Calculations with PET-OMAD-S, performed in UPET, provide the entropy at 298 K, maximum zone-centre phonon frequency without LO shift and Young's modulus of the 10 crystals that contain selenium tabulated below.

| crystal | structure | entropy at 298 K (J/(K·mol of atoms)) | max. phonon at Γ, no LO shift (cm⁻¹) | Young's modulus (GPa) |
|---|---|---|---|---|
| TiSiSe | P4/nmm | 25 | 405 | 192.4 |
| NaScSe2 | R-3m | 35 | 279 | 68.7 |
| MgCdSe2 | R-3m | 40 | 243 | 86.0 |
| ZnCdSe2 | R3m | 40 | 210 | 55.5 |
| ZnSe | zinc blende | 36 | 208 | 72.8 |
| YTlSe2 | R-3m | 46 | 198 | 58.9 |
| PdBiSe | P2_13 | 41 | 179 | 81.9 |
| CdSe | zinc blende | 43 | 167 | 39.9 |
| InAgSe2 | R-3m | 45 | 158 | 64.7 |
| CdPbSe2 | R-3m | 48 | 157 | 63.1 |

- The maximum zone-centre phonon frequency without LO shift ranges from 157 cm⁻¹ for CdPbSe2 to 405 cm⁻¹ for TiSiSe.
- Crystals with a higher entropy at 298 K tend to have a lower maximum zone-centre phonon frequency without LO shift, although the relation is not strict.
- A counterexample is provided by YTlSe2 and CdSe. The former has the higher entropy at 298 K, 46 J/(K·mol of atoms) as opposed to 43 J/(K·mol of atoms), but the higher maximum zone-centre phonon frequency without LO shift, 198 cm⁻¹ as opposed to 167 cm⁻¹.